**Calculated band gaps of crystals of space group Cmcm**

This exercise uses calculated data for 7 crystals of space group Cmcm. The table gives band gaps, obtained with optB88-vdW in CP2K. All crystal structures had been optimized with r2SCAN before the calculations. One column is not a calculated result. The mean atomic mass follows from the formula of each crystal.

```
crystal,mean atomic mass (u),band gap (eV)
GaMo,83,0.0
MoB,53,0.0
MoP,63,0.0
AgI,117,0.6
InI,121,1.4
TlI,166,2.1
KI,83,3.5
```

The mean band gap depends on the group. It is 0.0 eV for the 3 crystals that contain molybdenum. It is 1.9 eV for those that do not. The mean atomic mass and the band gap go roughly hand in hand here. A higher mean atomic mass generally comes with a larger band gap. An exception to the trend: InI has a higher mean atomic mass than KI (121 u against 83 u), but a smaller band gap (1.4 eV against 3.5 eV).